Using VASP 6.6.1 at the optB88-vdW level, we calculated the band gap, density and volume per atom of 9 crystals of space group Cmcm. The results are tabulated below. The mean atomic mass is derived from the formula alone and is included for reference.

<table>
<tr><th>crystal</th><th>band gap (eV)</th><th>density (g/cm³)</th><th>volume per atom (Å³)</th><th>mean atomic mass (u)</th></tr>
<tr><td>MgGeO3</td><td>2.47</td><td>5.09</td><td>9.45</td><td>29</td></tr>
<tr><td>BaZnO2</td><td>2.24</td><td>6.21</td><td>15.69</td><td>59</td></tr>
<tr><td>SrZnO2</td><td>2.10</td><td>5.47</td><td>14.04</td><td>46</td></tr>
<tr><td>TlI</td><td>2.06</td><td>6.93</td><td>39.69</td><td>166</td></tr>
<tr><td>In</td><td>0.00</td><td>6.86</td><td>27.80</td><td>115</td></tr>
<tr><td>Ti3Ru</td><td>0.00</td><td>6.54</td><td>15.53</td><td>61</td></tr>
<tr><td>ZrV2C</td><td>0.00</td><td>6.61</td><td>12.88</td><td>51</td></tr>
<tr><td>NbV2C</td><td>0.00</td><td>7.16</td><td>11.99</td><td>52</td></tr>
<tr><td>Ta3Ru</td><td>0.00</td><td>15.80</td><td>16.91</td><td>161</td></tr>
</table>

There is a broad tendency for a higher mean atomic mass to go with a larger volume per atom. NbV2C and SrZnO2 go against this tendency. NbV2C has the higher mean atomic mass (52 u against 46 u), yet its volume per atom is smaller (11.99 Å³ against 14.04 Å³). The volume per atom ranges from 9.45 Å³ for MgGeO3 to 39.69 Å³ for TlI.